### Point defects in crystals that contain silicon and their maximum shift of a host atom, outward shift of the neighbours and density of states near the Fermi level

Here we look at 15 point defects in crystals that contain silicon. For each one, PBE calculations in the unnamed code gave the maximum shift of a host atom, outward shift of the neighbours and density of states near the Fermi level shown in the table.

| crystal | crystal structure | defect | max. shift of a host atom (Å) | mean outward shift of neighbours (Å) | DOS within 0.4 eV of the Fermi level (states/eV per atom) |
|---|---|---|---|---|---|
| HfCoNiSi2 | I-4m2 | Hf vacancy, cell of 24 atoms | 0.1 | 0.00 | 0.67 |
| Co2Ni3PtSi6 | Pm | Co-on-Si antisite (site 2 of 6), cell of 24 atoms | 0.2 | -0.02 | 0.52 |
| NiPtIr2Si4 | Pm | Pt vacancy, cell of 31 atoms | 0.2 | -0.07 | 0.25 |
| Co4NiSi10 | C2/m | Ni-on-Co antisite (site 2 of 2), cell of 30 atoms | 0.0 | 0.02 | 0.26 |
| Ti2SiGe | C2/m | Ti-on-Ge antisite, cell of 32 atoms | 0.3 | -0.05 | 0.70 |
| SiGe4SnPb2 | Amm2 | Pb-on-Si antisite, cell of 32 atoms | 0.3 | 0.26 | 0.15 |
| Si6GeSnC6 | R3m | Si vacancy (site 3 of 6), cell of 41 atoms | 0.4 | 0.36 | 0.20 |
| CoNiSi2 | P2_1 | Ni-on-Co antisite, cell of 32 atoms | 0.0 | 0.01 | 0.36 |
| Ti2CoNiSi8 | Cmmm | Ni-on-Si antisite (next to 2 Co, 4 Si and 2 Ti), cell of 24 atoms | 0.0 | -0.01 | 0.48 |
| YNbBe2Si2 | P-3m1 | Be vacancy, cell of 23 atoms | 0.1 | -0.13 | 0.28 |
| TiSi2 | Fddd | Si vacancy, +2.4% biaxial strain in the (001) plane, cell of 35 atoms | 0.1 | -0.02 | 0.46 |
| W2Si3Ge | Amm2 | Ge vacancy, cell of 35 atoms | 0.2 | -0.07 | 0.29 |
| LuRu2Si2 | I4/mmm | Ru-on-Lu antisite, cell of 25 atoms | 0.1 | -0.01 | 0.52 |
| V5Si3 | P6_3/mcm | Si vacancy, cell of 31 atoms | 0.3 | -0.05 | 0.91 |
| ZrSi2 | Cmcm | Zr vacancy, cell of 29 atoms | 0.2 | -0.12 | 0.25 |

Among these crystals, the Pb-on-Si antisite in SiGe4SnPb2 has the lowest density of states near the Fermi level (0.15 states/eV per atom) and the Si vacancy in V5Si3 the highest (0.91 states/eV per atom). Knowing the outward shift of the neighbours of a crystal here tells you little about its density of states near the Fermi level.